This table covers 8 crystals of space group Fddd. Their mean nearest-neighbour distance, minimum optical phonon frequency and maximum zone-centre phonon frequency without LO shift were calculated with PBEsol using the unnamed plane-wave code.

```
crystal	mean nearest-neighbour distance (Å)	min. optical phonon at Γ (cm⁻¹)	max. phonon at Γ, no LO shift (cm⁻¹)
Na2SO4	1.7324	82.48	1123.2
ThOs2B2	2.2354	55.42	820.9
VSi2	2.4539	201.72	480.0
Ga2Ru	2.5525	79.03	293.0
Al2Ru	2.5661	132.62	469.6
WSi2	2.5804	160.50	406.0
HfSi2	2.6180	128.50	381.3
In2Ru	2.7763	42.27	225.8
```

A higher maximum zone-centre phonon frequency without LO shift goes, on the whole, with a smaller mean nearest-neighbour distance. Compared with Ga2Ru, WSi2 has a higher maximum zone-centre phonon frequency without LO shift, 406.0 cm⁻¹ against 293.0 cm⁻¹. Even so, its mean nearest-neighbour distance of 2.5804 Å is larger than that of Ga2Ru, 2.5525 Å.